The table below lists the maximum shift of a host atom and outward shift of the neighbours of 16 point defects in crystals that contain bismuth, calculated with r2SCAN in VASP 6.6.1.

```
crystal,crystal structure,defect,max. shift of a host atom (Å),mean outward shift of neighbours (Å)
BiSI,Pnma,"Bi vacancy, cell of 23 atoms",2.281,-0.995
SrBiS2F,–,"S vacancy (5-fold site), sheet, cell of 19 atoms",0.854,-0.854
Ga6Bi5Sb,Pmm2,"Ga vacancy (site 2 of 4), cell of 23 atoms",0.386,-0.314
Bi2TeO2,I4/mmm,"Te-on-Bi antisite, cell of 25 atoms",0.169,-0.133
Li3Bi,Fm-3m,"Bi vacancy, cell of 31 atoms",0.171,-0.097
YPtBi,half-Heusler,"Pt-on-Y antisite, cell of 24 atoms",0.086,-0.086
KBi2,cubic Laves,"K vacancy, cell of 23 atoms",0.230,-0.024
InBi2SbTe6,–,"Te vacancy (next to 2 Bi and 1 In), sheet, cell of 19 atoms",0.525,0.003
Mg2BiSb3O12,Cmm2,"Mg vacancy (site 1 of 2), cell of 35 atoms",0.094,0.052
PbBiSbO6,P312,"O vacancy, cell of 26 atoms",0.528,0.074
YPdBi,half-Heusler,"Bi vacancy, cell of 23 atoms",0.077,0.077
LuNiBi,half-Heusler,"Bi vacancy, cell of 23 atoms",0.111,0.111
B3BiO6,C2,"B vacancy (4-fold site), cell of 29 atoms",0.237,0.116
KZnBi,P4/nmm,"Bi-on-Zn antisite, cell of 24 atoms",0.213,0.204
Sr6BiSbN2,Fm-3m,"Sr vacancy, cell of 29 atoms",0.267,0.267
Bi13O20,I23,"Bi vacancy (4-fold site), cell of 32 atoms",0.802,0.802
```

The outward shift of the neighbours and the maximum shift of a host atom do not appear to be related in any systematic way here. Of the crystals in the table, the Bi vacancy in Bi13O20 has the largest outward shift of the neighbours at 0.802 Å, and the Bi vacancy in BiSI the smallest at -0.995 Å.